## Minimum direct gap, mean nearest-neighbour distance, electron affinity and ionisation energy in a set of films with (11-20) faces

Calculations with PBEsol, performed in SIESTA, provide the minimum direct gap, mean nearest-neighbour distance, electron affinity and ionisation energy of the 7 films with (11-20) faces tabulated below.

| crystal | crystal structure | film | minimum direct gap (eV) | mean nearest-neighbour distance (Å) | electron affinity (eV) | ionisation energy (eV) |
|---|---|---|---|---|---|---|
| LiAlO2(11-20) | R-3m | 7.0 Å | 3.18 | 1.887 | 2.4 | 5.620 |
| LiInO2(11-20) | R-3m | 6.4 Å | 1.42 | 2.018 | 4.0 | 5.420 |
| Zn2PI(11-20) | P3m1 | 6.0 Å | 2.23 | 2.381 | 3.2 | 5.388 |
| CdHgTeS(11-20) | P3m1 | 4.4 Å | 2.14 | 2.552 | 3.6 | 5.691 |
| GaInBiAs(11-20) | P3m1 | 4.3 Å | 1.46 | 2.554 | 3.4 | 4.853 |
| MgCdSe2(11-20) | P3m1 | 4.3 Å | 2.77 | 2.555 | 3.5 | 6.279 |
| RbBa2PCl2(11-20) | P-6m2 | 4.5 Å | 1.34 | 3.031 | 1.2 | 2.557 |

The crystals MgCdSe2(11-20) and RbBa2PCl2(11-20) mark the two ends of the range in ionisation energy, with 6.279 eV and 2.557 eV, respectively. In general, the minimum direct gap is larger where the ionisation energy is higher. A counterexample is provided by LiInO2(11-20) and Zn2PI(11-20). The former has the higher ionisation energy, 5.420 eV as opposed to 5.388 eV, but the smaller minimum direct gap, 1.42 eV as opposed to 2.23 eV.